Below are 8 crystals that contain oxygen. For each, formation energy, mean nearest-neighbour distance, band gap and maximum atomic spin moment were calculated with AM05, using SIESTA.

\begin{tabular}{lrrrr}
\hline
crystal & formation energy (eV/atom) & mean nearest-neighbour distance (Å) & band gap (eV) & max. spin moment of an atom (μB) \\
\hline
V2MnCdO7 (C2) & -2.11 & 1.79 & 0.66 & 4.2 \\
SrFeNO2 (P4/mmm) & -1.41 & 2.03 & 0.00 & 2.0 \\
VPO3 (R3m) & -1.73 & 1.75 & 0.00 & 1.7 \\
Sr2NiMoO6 (Fm-3m) & -2.30 & 2.10 & 0.43 & 1.6 \\
HfTiV2O8 (Cmm2) & -2.94 & 1.89 & 0.00 & 1.0 \\
HfTiWMoO8 (Pm) & -2.50 & 1.98 & 0.00 & 0.9 \\
Ba2TaRuO6 (Fm-3m) & -2.58 & 2.17 & 0.00 & 0.4 \\
K2LiOs2O6 (R-3) & -1.33 & 2.14 & 0.00 & 0.3 \\
\hline
\end{tabular}

Sorted by maximum atomic spin moment, the crystals show a mostly falling mean nearest-neighbour distance. A crystal with a larger maximum atomic spin moment usually has a smaller mean nearest-neighbour distance. SrFeNO2 does not follow this. Its maximum atomic spin moment is larger than that of HfTiV2O8, 2.0 μB against 1.0 μB. Yet its mean nearest-neighbour distance is larger: 2.03 Å against 1.89 Å.